# Films that contain nickel compared by surface energy, work function and density of states near the Fermi level

For 7 films that contain nickel, the table gives surface energy, work function and density of states near the Fermi level. The values come from PBEsol calculations that I run in GPAW.

```
crystal       crystal structure    film  surface energy (J/m²)  work function (eV)  DOS within 0.2 eV of the Fermi level (states/eV per atom)
MnNiSb(110)        half-Heusler  10.3 Å                    1.5                4.52                                                        0.3
BaNiS2(001)              P4/nmm   8.8 Å                    0.3                4.02                                                        0.5
NiGe(001)                  Pnma   8.6 Å                    1.7                4.56                                                        0.5
NiSe(11-20)                 R3m  14.8 Å                    0.7                4.95                                                        0.5
HfNiSi2(100)             Pmn2_1   5.7 Å                    1.6                4.31                                                        0.6
TiAl4Ni(010)               Amm2   5.9 Å                    1.7                4.29                                                        0.7
FeNi3B2(110)               Fmm2   3.6 Å                    2.7                4.67                                                        0.9
```

FeNi3B2(110) has the highest surface energy in the table, 2.7 J/m², and BaNiS2(001) the lowest, 0.3 J/m². As a rule, though not a strict one, a crystal with a higher surface energy also has a higher density of states near the Fermi level. MnNiSb(110) and BaNiS2(001) go against this: MnNiSb(110) has the higher surface energy (1.5 J/m² against 0.3 J/m²), yet its density of states near the Fermi level is lower, 0.3 states/eV per atom against 0.5 states/eV per atom.